The table lists the substitution energy, change in volume per atom and distance to the site's neighbours of 12 point defects in crystals that contain silicon. All values were calculated with PET-OMat-S in UPET 0.3.1.

```
crystal    crystal structure                      defect  substitution energy (eV)  change in volume (%)  mean distance to neighbours (Å)
Si13Sn                    R3  Co-doped, cell of 28 atoms                      1.66                -1.524                            2.307
LaFeSi                P4/nmm  Ni-doped, cell of 24 atoms                     -0.31                -0.733                            2.374
SrPtSi                 P2_13  La-doped, cell of 24 atoms                     -0.45                -0.729                            3.657
NbSi2                 P6_422  Ti-doped, cell of 27 atoms                     -0.02                -0.444                            2.698
HfTiSi4                 F222  Nb-doped, cell of 36 atoms                     -0.13                 0.167                            2.774
W3Si5Ge                   Cm  As-doped, cell of 27 atoms                      1.10                 0.836                            2.682
TiFe4Si3              P4/mmm  As-doped, cell of 32 atoms                      1.83                 0.975                            2.413
Si9Ge5                   R3m  Sb-doped, cell of 42 atoms                      0.83                 1.241                            2.612
Hf2TiVSi4                 Pm  Sc-doped, cell of 32 atoms                     -0.94                 1.754                            2.731
Mo5SiB2               I4/mcm  In-doped, cell of 32 atoms                      3.35                 2.337                            2.724
CoSi                   P2_13  In-doped, cell of 32 atoms                      2.49                 2.919                            2.652
SiCO4                 C222_1   B-doped, cell of 24 atoms                     -2.33                 3.520                            1.463
```

The change in volume per atom and the substitution energy do not appear to be related in any clear way in these data. Of the crystals listed, In-doped Mo5SiB2 has the highest substitution energy, at 3.35 eV. The lowest substitution energy belongs to B-doped SiCO4, at -2.33 eV.

The defects are neutral. Their energies refer to atoms exchanged with the pure elements.